For each of 10 crystals of space group Pm that contain silicon, the density, mean nearest-neighbour distance and formation energy given in the table were obtained from PBE calculations carried out with GPAW.

| crystal | density (g/cm³) | mean nearest-neighbour distance (Å) | formation energy (eV/atom) |
|---|---|---|---|
| NiPdPt4Si3 | 13.334 | 2.42 | −0.6193 |
| HfNiSiGe | 8.832 | 2.47 | −0.3496 |
| Si5Sn2Pb | 4.623 | 2.47 | 0.1928 |
| Zr4PdPt3Si4 | 9.768 | 2.59 | −1.1253 |
| Si3Pb5C4 | 6.971 | 2.08 | 0.8139 |
| Si5GeSnC5 | 4.181 | 1.97 | 0.2481 |
| CoNiSiGe | 7.108 | 2.31 | −0.3812 |
| Ti2PtWSi4 | 8.059 | 2.49 | −0.4116 |
| Ni3PtSi2Pb2 | 10.576 | 2.43 | −0.2296 |
| Ni3PtSi4 | 7.671 | 2.32 | −0.5288 |

On the whole, a higher density is accompanied by a lower formation energy. One departure from the trend concerns Ni3PtSi2Pb2 and Ni3PtSi4. With 10.576 g/cm³ against 7.671 g/cm³, Ni3PtSi2Pb2 has the higher density, but its formation energy (−0.2296 eV/atom) is higher than that of Ni3PtSi4 (−0.5288 eV/atom). With density values of 6.971 g/cm³ and 7.108 g/cm³, Si3Pb5C4 and CoNiSiGe are almost indistinguishable in this respect, whereas their formation energy values, 0.8139 eV/atom and −0.3812 eV/atom, are clearly distinct. The density ranges from 4.181 g/cm³ for Si5GeSnC5 to 13.334 g/cm³ for NiPdPt4Si3.